## Table of minimum direct gaps for crystals that contain oxygen

We calculated the minimum direct gaps of 10 crystals that contain oxygen with HSE06@PBE in GPAW 26.7.0. The results are collected in the table below. All structures had first been relaxed with PBEsol. The properties were then calculated with another method. The mean atomic mass in the table is not a result of the calculations. It follows directly from the chemical formula.

```json
[
  {"crystal": "HfAg2MoO6 (R-3)", "minimum direct gap (eV)": 2.836, "mean atomic mass (u)": 59},
  {"crystal": "SnO2 (Pbcn)", "minimum direct gap (eV)": 2.999, "mean atomic mass (u)": 50},
  {"crystal": "Na2PbO2 (P2_12_12_1)", "minimum direct gap (eV)": 3.348, "mean atomic mass (u)": 57},
  {"crystal": "Mg2ZrHfO6 (I4/m)", "minimum direct gap (eV)": 3.656, "mean atomic mass (u)": 41},
  {"crystal": "TaAlO4 (I4_1md)", "minimum direct gap (eV)": 4.617, "mean atomic mass (u)": 45},
  {"crystal": "Sr2CaWO6 (Fm-3m)", "minimum direct gap (eV)": 4.721, "mean atomic mass (u)": 50},
  {"crystal": "Ba2LaTaO6 (C2/m)", "minimum direct gap (eV)": 5.612, "mean atomic mass (u)": 69},
  {"crystal": "BaSr2Hf3O9 (P-3m1)", "minimum direct gap (eV)": 5.752, "mean atomic mass (u)": 66},
  {"crystal": "Sr2ZrHfO6 (Amm2)", "minimum direct gap (eV)": 5.802, "mean atomic mass (u)": 54},
  {"crystal": "GaBO3 (R-3c)", "minimum direct gap (eV)": 6.041, "mean atomic mass (u)": 26}
]
```

The mean atomic mass does not follow the minimum direct gap in any clear way for these crystals. The minimum direct gap is largest for GaBO3, at 6.041 eV, and smallest for HfAg2MoO6, at 2.836 eV. If we take the 3 crystals that contain strontium, their average minimum direct gap is 5.425 eV. The remaining crystals average 4.158 eV.